## Crystals that contain tellurium: computed minimum direct gaps

For 10 crystals that contain tellurium, the minimum direct gaps were calculated with HSE03 using the unnamed code. The values are given below. Structural relaxation was done separately with PBE+D3(BJ), and the relaxed structures were used as input. Unlike the other columns, the mean atomic mass is taken from the formula rather than from the calculations.

\begin{tabular}{lrrr}
\hline
crystal & structure & minimum direct gap (eV) & mean atomic mass (u) \\
\hline
InSb3Te2Se3S & Cm & 0.79 & 100.43 \\
Bi3SbTe3Se3 & Pm & 0.61 & 136.84 \\
GaInTe2 & P6\_3mc & 0.77 & 109.94 \\
Sc3SbTe3Se3 & Pm & 1.44 & 87.63 \\
Bi3SbTe3Se3 & R3m & 0.39 & 136.84 \\
LaBiTe2O & P4/nmm & 0.85 & 123.82 \\
In4TeSeS2 & P3m1 & 0.74 & 91.25 \\
BiSb3Te2Se3S & Cm & 0.69 & 109.84 \\
BiSbTe3 & R3m & 0.32 & 142.71 \\
Sc2Bi2Te3Se3 & Cm & 0.76 & 112.76 \\
\hline
\end{tabular}

Of all entries, Sc3SbTe3Se3 has the largest minimum direct gap, at 1.44 eV, while BiSbTe3 has the smallest minimum direct gap, at 0.32 eV. Mean atomic mass and minimum direct gap run roughly against each other: the crystals with a higher mean atomic mass mostly have a smaller minimum direct gap. An exception is found for LaBiTe2O and In4TeSeS2: LaBiTe2O has the higher mean atomic mass of the two (123.82 u against 91.25 u), yet its minimum direct gap is larger (0.85 eV against 0.74 eV). This is also observed for Sc2Bi2Te3Se3 and BiSb3Te2Se3S. Here, Sc2Bi2Te3Se3 is found to have the higher mean atomic mass of the two (112.76 u, against 109.84 u for BiSb3Te2Se3S), but a minimum direct gap of 0.76 eV, which is larger than the 0.69 eV of BiSb3Te2Se3S. The 6 crystals that contain bismuth have a mean minimum direct gap of 0.60 eV. For the remaining crystals it is 0.94 eV.